We calculated the volume per atom and density of 9 crystals that contain molybdenum at the PBE level with the unnamed code. The values are listed in the table below. Unlike the other columns, the mean atomic mass is obtained from the formula alone and not from the calculations.

```
crystal           structure  volume per atom (Å³)  mean atomic mass (u)  density (g/cm³)
MoSiC2                  R3m                11.723                 37.01             5.24
SrMoO3     cubic perovskite                12.766                 46.31             6.02
MoTe3O12               P4/m                13.365                 41.92             5.21
FeMo              CsCl type                13.613                 75.90             9.26
CuRh2Mo2               I4mm                14.286                 92.25            10.72
TaNbMoSi6                P2                14.318                 59.81             6.94
BaSrMoO4               I4mm                15.019                 54.99             6.08
Zr3Mo3Bi2               R32                19.905                122.44            10.21
WMoSe6               P4/mmm                30.223                 94.20             5.18
```

WMoSe6 shows the largest volume per atom of all entries, 30.223 Å³. At the other end of the range lies MoSiC2, with 11.723 Å³. There is a broad tendency for the mean atomic mass to increase with the volume per atom: entries with a larger volume per atom mostly show a higher mean atomic mass. The trend does not hold for BaSrMoO4 and FeMo. The volume per atom is larger for BaSrMoO4 (15.019 Å³) than for FeMo (13.613 Å³), but the mean atomic mass of BaSrMoO4, 54.99 u, is lower than the 75.90 u of FeMo.